Distance to the site's neighbours, maximum gap near the Fermi level and change in volume per atom of point defects in crystals that contain arsenic

A table of 10 point defects in crystals that contain arsenic is given below, with the distance to the site's neighbours, maximum gap near the Fermi level and change in volume per atom of each. These quantities were computed with HSE06, and the unnamed code was used for the calculations.

```
crystal      crystal structure                      defect  mean distance to neighbours (Å)  max. gap near the Fermi level (eV)  change in volume (%)
Al3InBAs5                  R3m  Ga-doped, cell of 40 atoms                             2.42                                 0.5                -1.177
Ag3AsS4                 Pmn2_1                    12.5% Bi                             2.46                                 1.2                 1.222
LaAsO4                  I4_1/a   P-doped, cell of 60 atoms                             1.55                                 6.3                -0.629
Mg2BiAsO6                 Cmcm   S-doped, cell of 40 atoms                             2.48                                 4.1                 3.540
InAs                  wurtzite  Cd-doped, cell of 36 atoms                             2.64                                 0.4                -0.074
Cu3AsS4                 Pmn2_1   N-doped, cell of 32 atoms                             1.93                                 1.1                -3.154
Zn2GeSnAs4                 I-4  Pb-doped, cell of 40 atoms                             2.68                                 0.7                 0.495
In3CuAs2Te2              P-4m2  Hg-doped, cell of 32 atoms                             2.82                                 0.3                 3.047
BaNi2As2O8                 R-3   P-doped, cell of 52 atoms                             1.55                                 4.8                -0.958
AlAs               zinc blende                    12.5% Bi                             2.62                                 1.3                 4.378
```

It can be seen that maximum gap near the Fermi level and distance to the site's neighbours mostly run in opposite directions: the crystals with a larger maximum gap near the Fermi level usually have a smaller distance to the site's neighbours. Not all crystals follow the trend, as S-doped Mg2BiAsO6 and N-doped Cu3AsS4 show. The maximum gap near the Fermi level is larger for S-doped Mg2BiAsO6 (4.1 eV versus 1.1 eV), but the distance to the site's neighbours of S-doped Mg2BiAsO6, 2.48 Å, is larger than that of N-doped Cu3AsS4, 1.93 Å. A mean maximum gap near the Fermi level of 5.1 eV is found for the 3 crystals that contain oxygen, and one of 0.8 eV for all the others.